Using CP2K 2026.2 and rev-vdW-DF2, we calculated the band gap and density for 10 crystals that contain chlorine, and the table shows the results.

| crystal | band gap (eV) | density (g/cm³) |
|---|---|---|
| LaTaP2Cl2 (R-3m) | 0.0 | 5.418 |
| Ba2TlPCl2 (P-6m2) | 0.5 | 4.571 |
| Cs2Pb2Br3Cl3 (R-3m) | 1.9 | 4.260 |
| CsCuCl2 (P4/nmm) | 1.3 | 4.039 |
| Cs4Sn4BrCl11 (Pm) | 2.7 | 3.708 |
| SrHCl (P4/nmm) | 4.5 | 3.514 |
| K2PtCl6 (Fm-3m) | 1.5 | 3.499 |
| ZrHfCl8 (P2) | 3.5 | 3.389 |
| KClO4 (F-43m) | 4.6 | 2.190 |
| Na3LiCl4 (Pm-3m) | 5.1 | 2.114 |

Of all the crystals here, LaTaP2Cl2 has the highest density (5.418 g/cm³) and Na3LiCl4 the lowest (2.114 g/cm³). Crystals with a larger band gap tend to have a lower density, though not in every case. Compare Cs4Sn4BrCl11 with K2PtCl6. Cs4Sn4BrCl11 has a larger band gap, 2.7 eV against 1.5 eV, and still its density, at 3.708 g/cm³, is higher than that of K2PtCl6, at 3.499 g/cm³.